Films with (110) faces and their ionisation energy, minimum direct gap and electron affinity

Listed below are 8 films with (110) faces together with their ionisation energy, minimum direct gap and electron affinity. These values were obtained from calculations with PBEsol performed in Quantum ESPRESSO 7.5.

```
crystal,crystal structure,film,ionisation energy (eV),minimum direct gap (eV),electron affinity (eV)
Y2Sc2InN5(110),I4mm,4.7 Å,3.21,0.638,2.573
MgS(110),rock salt,5.5 Å,4.71,0.756,3.957
Pb3TeSe2(110),I4/mmm,6.2 Å,4.35,0.937,3.432
Si(110),diamond,"5.8 Å, H-capped",4.84,1.389,3.448
BaS(110),–,"11 Å, Ba at the surface",3.75,1.591,2.161
Si3Sn(110),C2/m,"11.6 Å, H-capped",4.78,1.754,3.711
Be3Te2S(110),–,"12 Å, S at the surface",5.12,1.765,3.623
CsF(110),rock salt,6.3 Å,5.04,4.174,0.939
```

In most cases, a larger minimum direct gap was accompanied by a higher ionisation energy. An exception to this tendency was BaS(110): its minimum direct gap was larger than that of MgS(110) (1.591 eV against 0.756 eV), yet its ionisation energy was lower (3.75 eV against 4.71 eV). Among these crystals, Y2Sc2InN5(110) had the smallest minimum direct gap (0.638 eV) and CsF(110) the largest (4.174 eV).